## Electron affinity, ionisation energy and surface energy of films that contain calcium

The electron affinity, ionisation energy and surface energy of 7 films that contain calcium are shown below. They were computed with VASP at the r2SCAN level.

| crystal | crystal structure | film | electron affinity (eV) | ionisation energy (eV) | surface energy (J/m²) |
|---|---|---|---|---|---|
| CaCd2P2(11-20) | P-3m1 | 6.4 Å | 3.8 | 4.623 | 0.885 |
| Ca3H2I4(100) | I4/mmm | 17.9 Å | 3.4 | 6.507 | 0.159 |
| SrCaCu2P2(11-20) | P-3m1 | 4.0 Å | 2.4 | 3.500 | 1.041 |
| CaLiN(010) | Pnma | 7.3 Å | 2.1 | 3.083 | 1.082 |
| CaBr2(001) | rutile | 11.0 Å | 1.7 | 6.625 | 0.382 |
| CaClF(11-20) | P6_3/mmc | 5.9 Å | 1.2 | 6.923 | 0.680 |
| CaH2(010) | Pnma | 5.4 Å | 0.8 | 4.743 | 0.747 |

The ionisation energy and the surface energy tend to move in opposite directions. A higher ionisation energy usually goes with a lower surface energy. CaClF(11-20) and Ca3H2I4(100) are an exception. CaClF(11-20) has the higher ionisation energy (6.923 eV against 6.507 eV). Yet its surface energy is higher, at 0.680 J/m² against 0.159 J/m². The lowest ionisation energy is found for CaLiN(010), with 3.083 eV. The highest is found for CaClF(11-20), with 6.923 eV.